## Table of band gap, effective electron mass and effective hole mass for crystals of three elements

I used VASP 6.6.1 with TPSS to calculate the band gap, effective electron mass and effective hole mass of 12 crystals of three elements. The table collects the results. Before the calculations, the crystal structures had been relaxed with PBEsol. The column with the mean atomic mass is taken from the formula, not from the calculations.

```
crystal,structure,band gap (eV),electron mass (mₑ),hole mass (mₑ),mean atomic mass (u)
Cd5Te4Se,R3m,0.6,0.081,0.188,115.1
K2PtI4,P4/mmm,1.3,0.580,2.056,111.6
AgSbO2,C2/m,1.7,0.724,0.998,65.4
NbBiO4,Pmn2_1,2.2,1.051,1.423,61.0
AlInP2,P3m1,1.6,0.356,0.318,50.9
Al3In2P5,R3m,1.2,0.351,0.327,46.5
Si2SnN4,P2_1/m,2.3,0.385,1.293,33.0
Ti3SnO8,R-3,1.8,1.250,0.756,32.5
YPO4,P6_222,5.9,0.641,3.094,30.6
Si4SnC5,P3m1,0.9,0.398,0.584,29.1
GaB3P4,P-43m,0.4,0.238,0.248,28.3
MgSiO3,C2/m,4.7,0.418,2.540,20.1
```

The effective electron mass tends to grow with the effective hole mass, with some exceptions. I note MgSiO3 and Ti3SnO8 as one departure from the rule. The effective hole mass of MgSiO3 (2.540 mₑ) is larger than that of Ti3SnO8 (0.756 mₑ), and still its effective electron mass, 0.418 mₑ, is smaller than 1.250 mₑ. I split the table into the 5 crystals that contain oxygen and the others. The mean effective electron mass is 0.817 mₑ for the first group and 0.341 mₑ for the second. In this table the largest effective electron mass belongs to Ti3SnO8, with 1.250 mₑ, and the smallest effective electron mass to Cd5Te4Se, with 0.081 mₑ.